**Calculated mean nearest-neighbour distance and effective electron mass for a set of crystals that contain magnesium**

Using LDA within SIESTA, we calculated the mean nearest-neighbour distance and effective electron mass of 14 crystals that contain magnesium. The results are collected in the table. Unlike the other columns, the mean atomic mass is determined by the formula alone and not by the calculations.

```
crystal	mean atomic mass (u)	mean nearest-neighbour distance (Å)	electron mass (mₑ)
MgCdSn2O6 (R3)	47.01	2.062	0.22
Mg3Se2S (Imm2)	43.82	2.484	0.20
MgZnSnO4 (Imma)	38.91	2.005	0.23
Mg2SiGeO6 (R3)	24.53	1.843	0.42
MgGeO3 (R-3)	28.99	1.900	0.33
Mg2Zn3CdTe2Se4 (Cm)	77.35	2.493	0.12
Mg5Hg3SeS7 (P3m1)	64.17	2.465	0.14
Na2MgSe2 (Ibam)	45.65	2.660	0.20
Mg2Zn3O5 (Imm2)	32.47	1.952	0.25
RbMgBO3 (P6_3/mmc)	28.10	1.734	0.41
BaMg2Sb2 (P-3m1)	85.89	2.987	0.30
Li2MgO2 (P-3m1)	14.04	1.936	0.54
CaMgAsI (Pmm2)	66.55	2.699	0.20
MgSe (rock salt)	51.64	2.714	0.28
```

Among the crystals considered, Li2MgO2 has the largest effective electron mass (0.54 mₑ), while Mg2Zn3CdTe2Se4 has the smallest (0.12 mₑ). Crystals with a higher mean atomic mass tend to have a smaller effective electron mass. This tendency is not without exceptions. Although BaMg2Sb2 has the higher mean atomic mass (85.89 u against 43.82 u for Mg3Se2S), its effective electron mass of 0.30 mₑ is larger than that of Mg3Se2S, 0.20 mₑ. The mean effective electron mass is 0.34 mₑ for the 7 crystals that contain oxygen and 0.21 mₑ for all others.